I ran PBE calculations in VASP 6.6.1 for 9 crystals of the NiAs type. The table gives their density of states at the Fermi level and volume per atom.

| crystal | DOS at the Fermi level (states/eV per atom) | volume per atom (Å³) |
|---|---|---|
| GeSb | 0.4 | 24.931 |
| MnSe | 0.6 | 19.173 |
| VC | 0.8 | 9.401 |
| GeSn | 0.5 | 25.159 |
| RhPb | 0.4 | 21.269 |
| RhSn | 0.4 | 19.563 |
| GaAs | 0.4 | 19.830 |
| NiTe | 0.6 | 18.582 |
| CdTe | 0.3 | 29.165 |

The volume per atom ranges from 9.401 Å³ for VC to 29.165 Å³ for CdTe. Density of states at the Fermi level and volume per atom mostly move in opposite directions. Where the density of states at the Fermi level is higher, the volume per atom is usually smaller. GeSn is one case that doesn't fit. Its density of states at the Fermi level of 0.5 states/eV per atom is higher than the 0.4 states/eV per atom of RhSn. Its volume per atom of 25.159 Å³ is larger than the 19.563 Å³ of RhSn.